Density, mean nearest-neighbour distance and formation energy in crystals that contain titanium

The table lists the density, mean nearest-neighbour distance and formation energy of 12 crystals that contain titanium, calculated with PBEsol in VASP 6.6.1.

```
crystal               density (g/cm³)  mean nearest-neighbour distance (Å)  formation energy (eV/atom)
HfTi (Cm)                        9.81                                2.928                       0.038
Ti2TaNbCo8 (R3m)                 9.75                                2.432                      -0.291
EuTi2PbO6 (P4/mmm)               7.71                                2.102                      -2.857
Ti2Al2CoNiRh2 (Cmmm)             7.50                                2.551                      -0.714
Ti5NiSi3Ge3 (Imm2)               5.63                                2.431                      -0.446
CsTiCuN2 (P-4m2)                 5.22                                2.218                      -0.633
Ti2TaNbAl8 (Cm)                  5.16                                2.708                      -0.370
Ti2TaAl6 (C222)                  4.91                                2.704                      -0.109
Zr2HfTiS2O6 (C2)                 4.83                                2.020                      -2.709
Ti6AlGaC2 (P4/mmm)               4.81                                2.234                      -0.665
BaTiPCl (R3m)                    4.56                                2.677                      -1.177
Ti3CoS6 (R-3)                    4.21                                2.315                      -1.314
```

The mean nearest-neighbour distance is largest for HfTi, at 2.928 Å, and smallest for Zr2HfTiS2O6, at 2.020 Å. The table shows a tendency for the formation energy to rise with the mean nearest-neighbour distance. Although BaTiPCl has a larger mean nearest-neighbour distance than Ti5NiSi3Ge3 (2.677 Å and 2.431 Å), its formation energy of -1.177 eV/atom is lower than the -0.446 eV/atom of Ti5NiSi3Ge3.